For 11 elemental crystals, volume per atom and density were calculated with VASP at the r2SCAN level, and the results are collected below.

```
crystal,volume per atom (Å³),density (g/cm³)
Pt (Immm),15.5,20.9
Cu (I4_1/amd),12.6,8.4
Sb (Pm-3n),27.7,7.3
In (fcc),26.3,7.2
Te (Pmma),32.4,6.5
Ge (bcc),18.7,6.4
Se (Pm-3n),20.9,6.3
Y (P6/mmm),33.1,4.5
Se (diamond),31.1,4.2
Sr (fcc),56.8,2.6
Cl (Cmce),27.8,2.1
```

The highest density in the table belongs to Pt, at 20.9 g/cm³, and the lowest to Cl, at 2.1 g/cm³. In general, the density is lower where the volume per atom is larger, with some exceptions. Against this trend, Sb has a larger volume per atom than Ge (27.7 Å³ and 18.7 Å³), but its density of 7.3 g/cm³ is higher than the 6.4 g/cm³ of Ge. Although Sb has the larger volume per atom, it is the denser of the two, because its atoms are heavier on average: 121.8 u against 72.6 u for Ge. Density is mean atomic mass over volume per atom, so this accounts for the difference.